### Table of formation energy and volume per atom: crystals of two elements

The table below lists the formation energy and volume per atom of 12 crystals of two elements. I calculated all values with SevenNet-0 in SevenNet.

| crystal | structure | formation energy (eV/atom) | volume per atom (Å³) |
|---|---|---|---|
| AuBi3 | Cu3Au type | 0.15 | 28.3 |
| Ca2Ge | P6_3/mmc | -0.56 | 27.2 |
| TiIn3 | Imm2 | -0.08 | 22.4 |
| CaSi2 | CdI2 type | -0.39 | 21.7 |
| Al6Se7 | P2_1/m | -0.63 | 21.4 |
| AlP | wurtzite | -0.65 | 20.8 |
| CaPt5 | P6/mmm | -0.51 | 18.6 |
| TaGe | I-4m2 | 0.08 | 18.0 |
| ZrGa3 | I4/mmm | -0.47 | 17.6 |
| CoSe2 | Pa-3 | -0.29 | 16.7 |
| Fe4Ni | Fmmm | 0.01 | 11.4 |
| NiCu | CsCl type | 0.05 | 11.3 |

In this table I find no clear relation between the formation energy and the volume per atom. The formation energy is highest for AuBi3, with 0.15 eV/atom, and lowest for AlP, with -0.65 eV/atom. Of the crystals in the table, 3 contain calcium. Their mean formation energy is -0.49 eV/atom, against -0.20 eV/atom for the remaining ones.